### Computed elastic constant C12, elastic constant C44 and transverse speed of sound for a set of crystals that contain silver

The following table reports calculated elastic constant C12, elastic constant C44 and transverse speed of sound for 16 crystals that contain silver, obtained with PET-OMat-S in UPET. Unlike the other columns, the mean atomic mass does not result from the calculations and is obtained from the formula alone.

```
crystal,structure,mean atomic mass (u),C12 (GPa),C44 (GPa),transverse speed of sound (km/s)
NiAgRu2,R-3m,92.2,158.1,63.76,2.79
Co3Ag,P-6m2,71.2,133.7,41.35,2.44
Al5AgWMo,P4/mmm,65.3,130.7,85.90,3.53
Ni3Ag4Rh,R3m,88.8,109.3,37.14,2.17
TiTaAg2,P4/mmm,111.1,97.0,75.31,1.99
Al3NiAgIr,P4mm,73.3,96.3,63.72,2.62
AlCuAg,half-Heusler,66.1,82.0,5.52,0.95
Al2NiAg,P-6m2,55.1,76.5,44.48,2.52
YAl3Ag2,P6/mmm,64.3,65.6,44.96,2.64
MgAg3,Cu3Au type,87.0,65.0,38.10,1.80
Mg2CoAg,P4/mmm,53.9,59.1,54.60,2.48
AgSn3,P-6m2,116.0,48.1,10.75,1.28
GdAgPb,P6_3/mmc,157.4,43.7,33.29,1.69
Ag3PTe4,I-42m,108.1,37.0,17.59,1.41
LiLaAg,P-6m2,84.6,35.1,14.88,1.32
In4AgAu,P4/mmm,127.4,31.7,20.04,1.44
```

Of all entries, the elastic constant C44 is highest for Al5AgWMo, at 85.90 GPa, and lowest for AlCuAg, at 5.52 GPa. For the majority of entries, a crystal whose elastic constant C44 is higher than that of another also has a higher transverse speed of sound. This trend is not without exceptions. TiTaAg2 has a higher elastic constant C44 than Al2NiAg (75.31 GPa against 44.48 GPa), yet its transverse speed of sound is lower (1.99 km/s against 2.52 km/s).